The net spin moment per atom and degree of spin polarisation near the Fermi level listed here for 14 crystals of two elements are calculated values. We obtained them with HSE06 in the unnamed plane-wave code. All crystal structures were first relaxed with PBEsol, and the calculations were then done on those structures. Keep in mind that the mean atomic mass is fixed by the formula alone and is not a calculated result.

| crystal | mean atomic mass (u) | net moment per atom (μB) | degree of spin polarisation (%) |
|---|---|---|---|
| CrB2 (P6/mmm) | 25 | 0.7 | 28.23 |
| Mn3Si (P6_3/mmc) | 48 | 2.4 | 5.27 |
| Mn4N (Pm-3m) | 47 | 2.7 | 7.00 |
| Fe2B (I4/mcm) | 41 | 1.6 | 15.36 |
| MnNi3 (Cu3Au type) | 58 | 1.4 | 16.09 |
| MnGe2 (I4/mcm) | 67 | 0.8 | 3.49 |
| AlNi3 (Cu3Au type) | 51 | 0.3 | 18.14 |
| FeGe2 (I4/mcm) | 67 | 0.7 | 32.08 |
| Mn3Sn (P6_3/mmc) | 71 | 2.6 | 29.14 |
| Fe2Si (P-3m1) | 47 | 1.5 | 24.05 |
| Mn3Ge (P6_3/mmc) | 59 | 2.5 | 5.97 |
| FeBi2 (I4/mcm) | 158 | 0.9 | 17.01 |
| MnFe3 (Pmma) | 56 | 2.9 | 46.48 |
| Mn3As (Pm-3n) | 60 | 2.6 | 58.75 |

The degree of spin polarisation near the Fermi level ranges from 3.49 % for MnGe2 to 58.75 % for Mn3As. Within this set, there is no clear link between degree of spin polarisation near the Fermi level and mean atomic mass. Down one group of the periodic table, with everything else unchanged, the degree of spin polarisation near the Fermi level rises step by step: Mn3Si 5.27 %, Mn3Ge 5.97 %, Mn3Sn 29.14 %.